Computed maximum atomic spin moments for crystals that contain iron

Listed below are the maximum atomic spin moments of 12 crystals that contain iron, as calculated with PBE using CP2K 2026.2. The crystal structures were relaxed beforehand with PBEsol. The mean atomic mass depends only on the chemical formula and is therefore not a result of the calculations.

```
crystal               mean atomic mass (u)  max. spin moment of an atom (μB)
Fe8Co3Ni (Pm-3m)                      56.9                              2.79
AlGaFe4O8 (F-43m)                     32.0                              3.98
Fe3RuSn4 (R3)                         92.9                              1.96
Fe4CoNi5Ru2 (I4mm)                    64.8                              2.78
Ga3FeO6 (R3)                          36.1                              4.17
Sc2FeBiO6 (Cm)                        45.1                              4.30
FeSO4F (C2/c)                         24.4                              4.24
BaFe2SnO6 (R3)                        46.4                              3.92
TlFe2 (Cmmm)                         105.4                              2.52
MnFe2CoGe2 (P3m1)                     61.8                              3.07
Fe2Ni (antifluorite)                  56.8                              2.87
MnFeNi2 (P4/mmm)                      57.0                              3.20
```

The mean atomic masses and maximum atomic spin moments in the table are broadly anticorrelated: crystals with a higher mean atomic mass mostly show a smaller maximum atomic spin moment. Counter to this tendency, the maximum atomic spin moment of Sc2FeBiO6 (4.30 μB) is larger than that of AlGaFe4O8 (3.98 μB), even though the mean atomic mass of Sc2FeBiO6 is higher (45.1 u vs 32.0 u). The maximum atomic spin moment ranges from 1.96 μB for Fe3RuSn4 to 4.30 μB for Sc2FeBiO6.